For 15 crystals of space group R3m that contain oxygen we calculated the volume per atom and density with PET-OMAD-S, using UPET. The results are collected in the table below.

| crystal | volume per atom (Å³) | density (g/cm³) |
|---|---|---|
| CsIO3 | 19.5 | 5.232 |
| Sc2TeSeO | 19.0 | 5.457 |
| RbIO3 | 17.8 | 4.856 |
| RbBrO3 | 17.8 | 3.989 |
| KIO3 | 16.9 | 4.206 |
| NaIO3 | 16.6 | 3.954 |
| BaSr2TiMoO8 | 15.4 | 4.834 |
| BaHfO2F2 | 14.3 | 7.466 |
| CuPtSeO | 13.9 | 10.557 |
| GaAgO2 | 13.2 | 6.577 |
| Ca3AsPO8 | 12.0 | 3.768 |
| MgZnO2 | 11.9 | 4.256 |
| SrTiO3 | 11.8 | 5.165 |
| ScZnAlO4 | 10.8 | 4.436 |
| ZrHf2TiO8 | 10.3 | 8.402 |

- Of the crystals listed, CsIO3 has the largest volume per atom (19.5 Å³) and ZrHf2TiO8 has the smallest volume per atom (10.3 Å³).
- Knowing the volume per atom of a crystal in this set does not tell you much about its density.
- Dividing the mean atomic mass (in u) by the volume per atom (in Å³) and multiplying by 1.6605 gives the density in g/cm³.
- The 4 crystals that contain iodine have a mean volume per atom of 17.7 Å³. The others average 13.7 Å³.